Table of band gaps for crystals of four elements

Here are 9 crystals of four elements with their band gaps, calculated with PBE0+D3(BJ) using the unnamed plane-wave code. Before these calculations, I relaxed the structures with r2SCAN. Unlike the other columns, the mean atomic mass is simply worked out from the formula.

```
crystal	band gap (eV)	mean atomic mass (u)
La2YAl3O9 (P4/mmm)	5.4	39
KNaH2S2 (Pm)	4.8	21
La2YSc3O9 (P4/mmm)	4.7	43
KNaH2Se2 (Pm)	4.1	37
AlGa2InP4 (R3m)	2.5	51
YAlGa6N8 (C2/m)	2.1	40
Ga4In4As3P5 (Amm2)	2.0	70
YGa6InN8 (C2/m)	1.6	46
AlGa2InSb4 (R3m)	0.9	96
```

Of all the crystals here, La2YAl3O9 has the largest band gap (5.4 eV) and AlGa2InSb4 the smallest (0.9 eV). There is a tendency for a higher mean atomic mass to come with a smaller band gap. La2YAl3O9 and KNaH2S2 go the other way. The mean atomic mass is 39 u for La2YAl3O9 and 21 u for KNaH2S2, so higher for La2YAl3O9, but the band gap of La2YAl3O9 is larger, 5.4 eV against 4.8 eV. On average, the band gap is 1.8 eV for the 5 crystals that contain gallium and 4.8 eV for the others.